# Crystals of three elements: shear modulus and Debye temperature

The table lists shear modulus and Debye temperature for 13 crystals of three elements, calculated with MACE-MPA-0+D3(BJ) in MACE. The column of mean atomic mass follows directly from each formula.

| crystal | shear modulus (GPa) | mean atomic mass (u) | elastic Debye temperature (K) |
|---|---|---|---|
| AlInO3 (R32) | 89.65 | 38.0 | 588.3 |
| TeSe3O12 (P-1) | 74.31 | 34.8 | 555.3 |
| SrLi4N2 (I4_1/amd) | 27.11 | 20.5 | 456.7 |
| YGaO3 (C2/m) | 52.11 | 41.3 | 449.3 |
| Hf5SiN8 (R-3m) | 89.84 | 73.8 | 432.9 |
| Ba3Sn2O7 (I4/mmm) | 63.82 | 63.5 | 408.1 |
| Ba3Pb2O7 (I4/mmm) | 44.96 | 78.2 | 313.9 |
| Sn2SeS3 (R-3m) | 28.13 | 68.8 | 277.8 |
| ZrPtSn (half-Heusler) | 55.53 | 135.0 | 276.8 |
| GaInAs2 (P3m1) | 24.68 | 83.6 | 241.7 |
| In4SbP3 (P-43m) | 23.36 | 84.2 | 237.9 |
| Ge2SnS6 (C2) | 14.75 | 50.7 | 235.2 |
| HgCdSe2 (Cm) | 10.54 | 117.7 | 137.2 |

A higher shear modulus tends to go with a higher Debye temperature. Compare ZrPtSn with SrLi4N2. With 55.53 GPa, ZrPtSn has the higher shear modulus (against 27.11 GPa), yet its Debye temperature of 276.8 K is lower than the 456.7 K of SrLi4N2. Hf5SiN8 likewise runs against the trend. Its shear modulus of 89.84 GPa is higher than the 74.31 GPa of TeSe3O12, while its Debye temperature of 432.9 K is lower than the 555.3 K of TeSe3O12. Of all entries, Hf5SiN8 has the highest shear modulus (89.84 GPa) and HgCdSe2 the lowest (10.54 GPa). The 5 crystals that contain oxygen have a mean shear modulus of 64.97 GPa. The others average 34.24 GPa.